Minimum direct gap and surface energy for a set of films with (100) faces that contain arsenic

Calculations with PBEsol in GPAW 26.7.0 were carried out for 11 films with (100) faces that contain arsenic. The table gives the resulting minimum direct gap and surface energy.

| crystal | crystal structure | film | minimum direct gap (eV) | surface energy (J/m²) |
|---|---|---|---|---|
| Al2InAs3(100) | I-4m2 | 4.1 Å | 1.7 | 0.60 |
| AlIn2As3(100) | Imm2 | 8.4 Å | 1.2 | 0.61 |
| Ga3In2As5(100) | C2 | 13.8 Å | 0.9 | 0.83 |
| Al5AsP4(100) | I-4 | 4.4 Å | 0.4 | 1.24 |
| Ca4SbAsO(100) | I4mm | 9.1 Å | 0.3 | 0.85 |
| Al6SbAs2P3(100) | C2 | 12.0 Å | 0.8 | 0.86 |
| AlIn4As3P2(100) | C2 | 14.0 Å | 1.0 | 0.87 |
| Ga2InSbAs2(100) | Imm2 | 4.2 Å | 1.4 | 0.46 |
| Al4GaAs5(100) | I-4 | 9.0 Å | 0.5 | 1.25 |
| In3AsN2(100) | Imm2 | 5.6 Å | 0.8 | 0.91 |
| LiBeAs(100) | P4/nmm | 14.9 Å | 1.5 | 0.69 |

Al2InAs3(100) shows the largest minimum direct gap, 1.7 eV, whereas Ca4SbAsO(100) shows the smallest, 0.3 eV. There is a general tendency for the minimum direct gap to be smaller in crystals whose surface energy is higher. Comparing In3AsN2(100) with Ca4SbAsO(100) gives a counterexample. The surface energy is higher for In3AsN2(100) (0.91 J/m² against 0.85 J/m²), while the minimum direct gap is larger (0.8 eV against 0.3 eV). Of the crystals in the table, 6 contain indium. Their mean minimum direct gap is 1.2 eV, while that of the other crystals is 0.7 eV.